**Calculated effective electron mass, Young's modulus and minimum direct gap for crystals that contain selenium**

For 15 crystals that contain selenium, effective electron mass, Young's modulus and minimum direct gap were calculated with PBEsol, using Quantum ESPRESSO. The table gives the results.

| crystal | electron mass (mₑ) | Young's modulus (GPa) | minimum direct gap (eV) |
|---|---|---|---|
| K4SeS (R-3m) | 0.33 | 24.17 | 2.3 |
| SiSe2 (I-42d) | 0.51 | 37.50 | 2.3 |
| CaAl2Se4 (I-4) | 0.24 | 39.66 | 2.9 |
| Al2Se2S (Cm) | 0.38 | 49.81 | 1.2 |
| NaLiSe (P4/nmm) | 0.23 | 50.66 | 2.4 |
| Ga2Se2S (Cm) | 0.14 | 52.99 | 0.6 |
| BaSe3 (P-42_1m) | 0.36 | 57.29 | 1.0 |
| MgZn2Se3 (I-4m2) | 0.12 | 59.17 | 1.6 |
| NbCu3Te3Se (R3m) | 0.96 | 60.26 | 1.4 |
| KYSe2 (R-3m) | 0.51 | 61.64 | 2.6 |
| Zn3CdSeS3 (Pm) | 0.14 | 71.52 | 1.5 |
| Sr2CaSe3 (P-3m1) | 0.37 | 76.10 | 2.7 |
| AuIrSe2 (R-3m) | 0.28 | 79.83 | 1.0 |
| Zn4SeS3 (P-43m) | 0.15 | 86.26 | 1.8 |
| Mg2TeSe (R-3m) | 0.24 | 92.53 | 1.3 |

Across these crystals, Young's modulus does not follow minimum direct gap in any clear way. The Young's modulus ranges from 24.17 GPa for K4SeS to 92.53 GPa for Mg2TeSe.